Calculated maximum shift of a host atom and outward shift of the neighbours for scandium vacancies

The values in the following table are the maximum shift of a host atom and outward shift of the neighbours of 6 scandium vacancies. I obtained them from SevenNet-0 calculations carried out in SevenNet 0.13.0.

| crystal | crystal structure | defect | max. shift of a host atom (Å) | mean outward shift of neighbours (Å) |
|---|---|---|---|---|
| NaScO2 | R-3m | Sc vacancy, cell of 27 atoms | 0.25 | 0.2 |
| Y2ScAlN4 | R3m | Sc vacancy, cell of 31 atoms | 0.18 | 0.2 |
| Sc2CO | R-3m | Sc vacancy, cell of 27 atoms | 0.24 | 0.1 |
| ScTaN2 | P6_3/mmc | Sc vacancy, cell of 31 atoms | 0.07 | 0.1 |
| ScPtSb | half-Heusler | Sc vacancy, cell of 23 atoms | 0.04 | 0.0 |
| ScInCo6N2 | P4/mmm | Sc vacancy, cell of 39 atoms | 0.15 | 0.0 |

Of the crystals listed, the Sc vacancy in NaScO2 has the largest maximum shift of a host atom, 0.25 Å, and the Sc vacancy in ScPtSb the smallest, 0.04 Å. Where one crystal has a larger maximum shift of a host atom than another, its outward shift of the neighbours is usually larger too. The outward shift of the neighbours of the Sc vacancy in Sc2CO is smaller than that of the Sc vacancy in Y2ScAlN4 (0.1 Å against 0.2 Å), even though the Sc vacancy in Sc2CO has the larger maximum shift of a host atom (0.24 Å against 0.18 Å).